### Mean nearest-neighbour distance and maximum atomic spin moment across a set of films that contain phosphorus

For 12 films that contain phosphorus, the table gives mean nearest-neighbour distance and maximum atomic spin moment as calculated with PBE in Quantum ESPRESSO 7.5.

```json
[
  {"crystal": "Fe2CuAuP2(001)", "crystal structure": "–", "film": "8 Å, P at the surface", "mean nearest-neighbour distance (Å)": 2.696, "max. spin moment of an atom (μB)": 3.10},
  {"crystal": "CsFeMoP2(100)", "crystal structure": "I-4m2", "film": "5.9 Å", "mean nearest-neighbour distance (Å)": 2.553, "max. spin moment of an atom (μB)": 2.25},
  {"crystal": "Nb3Mn3As4P2(10-10)", "crystal structure": "–", "film": "9 Å, P at the surface", "mean nearest-neighbour distance (Å)": 2.482, "max. spin moment of an atom (μB)": 3.27},
  {"crystal": "NbMnP2(10-10)", "crystal structure": "P-3m1", "film": "8.6 Å", "mean nearest-neighbour distance (Å)": 2.387, "max. spin moment of an atom (μB)": 2.90},
  {"crystal": "VMnP(100)", "crystal structure": "P4/nmm", "film": "3.5 Å", "mean nearest-neighbour distance (Å)": 2.386, "max. spin moment of an atom (μB)": 3.18},
  {"crystal": "Cr2AsP(010)", "crystal structure": "–", "film": "7 Å, P at the surface", "mean nearest-neighbour distance (Å)": 2.384, "max. spin moment of an atom (μB)": 2.61},
  {"crystal": "Mn3SbP2(001)", "crystal structure": "–", "film": "9 Å, Sb at the surface", "mean nearest-neighbour distance (Å)": 2.348, "max. spin moment of an atom (μB)": 2.57},
  {"crystal": "MnPBr(100)", "crystal structure": "Pca2_1", "film": "5.8 Å", "mean nearest-neighbour distance (Å)": 2.330, "max. spin moment of an atom (μB)": 3.00},
  {"crystal": "Mn3AsP2(001)", "crystal structure": "–", "film": "9 Å, As at the surface", "mean nearest-neighbour distance (Å)": 2.299, "max. spin moment of an atom (μB)": 2.40},
  {"crystal": "MnP(001)", "crystal structure": "–", "film": "9 Å, P at the surface", "mean nearest-neighbour distance (Å)": 2.275, "max. spin moment of an atom (μB)": 2.28},
  {"crystal": "Mn3BP2(001)", "crystal structure": "–", "film": "9 Å, B at the surface", "mean nearest-neighbour distance (Å)": 2.163, "max. spin moment of an atom (μB)": 1.91},
  {"crystal": "VPO4(100)", "crystal structure": "I-4", "film": "5.2 Å", "mean nearest-neighbour distance (Å)": 1.612, "max. spin moment of an atom (μB)": 1.44}
]
```

At the top of the range, Nb3Mn3As4P2(10-10) reaches a maximum atomic spin moment of 3.27 μB. At the bottom stands VPO4(100) with 1.44 μB. On the whole, the crystals with a larger mean nearest-neighbour distance are also those with a larger maximum atomic spin moment, with some exceptions. CsFeMoP2(100) runs against this: its mean nearest-neighbour distance is larger than that of MnPBr(100) (2.553 Å against 2.330 Å), yet its maximum atomic spin moment, 2.25 μB, is smaller than the 3.00 μB of MnPBr(100).